### Computed distance to the site's neighbours, change in volume per atom and substitution energy for point defects in crystals that contain selenium

Below are the distance to the site's neighbours, change in volume per atom and substitution energy of 12 point defects in crystals that contain selenium. All values come from calculations with PBEsol in VASP 6.6.1.

```
crystal     crystal structure                      defect  mean distance to neighbours (Å)  change in volume (%)  substitution energy (eV)
Cu4SeO                  P-43m  Bi-doped, cell of 24 atoms                             2.55                -0.161                       1.8
CuSe2                    Pnnm  Cd-doped, cell of 24 atoms                             2.75                 3.477                      -0.3
MgZn5Se3S3               P3m1  In-doped, cell of 36 atoms                             2.67                 2.425                       1.7
SbSeBr                   Pnma   I-doped, cell of 24 atoms                             3.13                 1.184                       0.3
PdSe2                    Pa-3  Pt-doped, cell of 24 atoms                             2.55                -0.144                       0.2
CdCu2SiSe4                I-4  In-doped, cell of 32 atoms                             2.66                 1.108                       1.0
MgPb2Te2Se               P3m1  In-doped, cell of 24 atoms                             3.12                -0.994                       0.4
Cu2ZnSnSe4              I-42m  Te-doped, cell of 32 atoms                             2.86                 2.095                       1.9
Li2GePbSe4                I-4  Sb-doped, cell of 32 atoms                             2.79                -0.600                       1.4
Rh3Pb2Se2                R-3m  Te-doped, cell of 28 atoms                             2.56                 1.139                       0.5
Cd3Te2Se                 P3m1   I-doped, cell of 36 atoms                             3.06                 2.445                       0.6
MgHgSe2                   R3m  Te-doped, cell of 28 atoms                             2.77                 1.607                       0.6
```

No clear link between the distance to the site's neighbours and the change in volume per atom appears among these crystals. Nearly equal in distance to the site's neighbours, at 3.13 Å and 3.12 Å, I-doped SbSeBr and In-doped MgPb2Te2Se still differ clearly in change in volume per atom, at 1.184 % and -0.994 %.

Defect energies here refer to neutral defects, with atoms exchanged with the pure elements.